**Point defects in crystals that contain sulfur and their computed substitution energy and change in volume per atom**

We computed substitution energy and change in volume per atom with PET-OMAD-S in UPET for 19 point defects in crystals that contain sulfur, and the table gives the results.

```json
[
  {"crystal": "Cd4Te3S", "crystal structure": "Pmm2", "defect": "Cl-doped, cell of 32 atoms", "substitution energy (eV)": -0.04, "change in volume (%)": 1.9},
  {"crystal": "TiS", "crystal structure": "NiAs type", "defect": "Zr-doped, cell of 36 atoms", "substitution energy (eV)": 0.02, "change in volume (%)": 1.3},
  {"crystal": "HgS", "crystal structure": "P6_3mc", "defect": "Sb-doped, cell of 36 atoms", "substitution energy (eV)": 0.71, "change in volume (%)": 1.2},
  {"crystal": "Cd6Se5S", "crystal structure": "Cm", "defect": "Br-doped, cell of 36 atoms", "substitution energy (eV)": -0.03, "change in volume (%)": 1.2},
  {"crystal": "Sb4Te3S3", "crystal structure": "P1", "defect": "Pb-doped, cell of 30 atoms", "substitution energy (eV)": -0.48, "change in volume (%)": 1.0},
  {"crystal": "Cd2SeS", "crystal structure": "P4/mmm", "defect": "Cl-doped, cell of 32 atoms", "substitution energy (eV)": -0.82, "change in volume (%)": 0.8},
  {"crystal": "Sn4Pb2Se3S3", "crystal structure": "Pm", "defect": "Cl-doped, cell of 24 atoms", "substitution energy (eV)": -0.37, "change in volume (%)": 0.8},
  {"crystal": "CuSbS2", "crystal structure": "Pnma", "defect": "Au-doped, cell of 32 atoms", "substitution energy (eV)": 1.30, "change in volume (%)": 0.7},
  {"crystal": "ZnS", "crystal structure": "wurtzite", "defect": "P-doped, cell of 36 atoms", "substitution energy (eV)": 2.01, "change in volume (%)": 0.5},
  {"crystal": "PtS", "crystal structure": "P4_2/m", "defect": "Cu-doped, cell of 32 atoms", "substitution energy (eV)": 0.57, "change in volume (%)": -0.2},
  {"crystal": "TlBiSeS", "crystal structure": "R3m", "defect": "Pb-doped, cell of 28 atoms", "substitution energy (eV)": 0.06, "change in volume (%)": -0.4},
  {"crystal": "Ta2Ag2Te3S3", "crystal structure": "Amm2", "defect": "Zn-doped, cell of 30 atoms", "substitution energy (eV)": -0.26, "change in volume (%)": -0.6},
  {"crystal": "MoSn3S8", "crystal structure": "R-3m", "defect": "P-doped, cell of 24 atoms", "substitution energy (eV)": 1.41, "change in volume (%)": -0.8},
  {"crystal": "KCu4S3", "crystal structure": "P4/mmm", "defect": "C-doped, cell of 32 atoms", "substitution energy (eV)": 4.07, "change in volume (%)": -1.0},
  {"crystal": "Rh3Pb2S2", "crystal structure": "R-3m", "defect": "N-doped, cell of 28 atoms", "substitution energy (eV)": 2.25, "change in volume (%)": -1.6},
  {"crystal": "BeAg2SiS4", "crystal structure": "I-4", "defect": "B-doped, cell of 40 atoms", "substitution energy (eV)": 1.15, "change in volume (%)": -2.2},
  {"crystal": "SrPb3Se2S2", "crystal structure": "R-3m", "defect": "Ag-doped, cell of 32 atoms", "substitution energy (eV)": 4.16, "change in volume (%)": -2.3},
  {"crystal": "SnPb2S3", "crystal structure": "P2_1/m", "defect": "Ag-doped, cell of 24 atoms", "substitution energy (eV)": 1.08, "change in volume (%)": -2.9},
  {"crystal": "CdCu2SnS4", "crystal structure": "I-42m", "defect": "N-doped, cell of 32 atoms", "substitution energy (eV)": 2.09, "change in volume (%)": -2.9}
]
```

The substitution energy and the change in volume per atom tend to move in opposite directions: where the substitution energy is higher, the change in volume per atom is mostly smaller. Look at Sb-doped HgS and Zn-doped Ta2Ag2Te3S3 to see that the rule is not strict: Sb-doped HgS has a higher substitution energy (0.71 eV against -0.26 eV), but a larger change in volume per atom (1.2 % against -0.6 %). Likewise, when we compare Zr-doped TiS with Cl-doped Cd2SeS, we see a higher substitution energy for Zr-doped TiS (0.02 eV vs. -0.82 eV) together with a larger change in volume per atom (1.3 % vs. 0.8 %). Looking at the substitution energy, Ag-doped SrPb3Se2S2 sits at the top with 4.16 eV, while Cl-doped Cd2SeS is at the bottom with -0.82 eV.

All defects here are neutral. Their energies refer to atoms exchanged with the pure elements.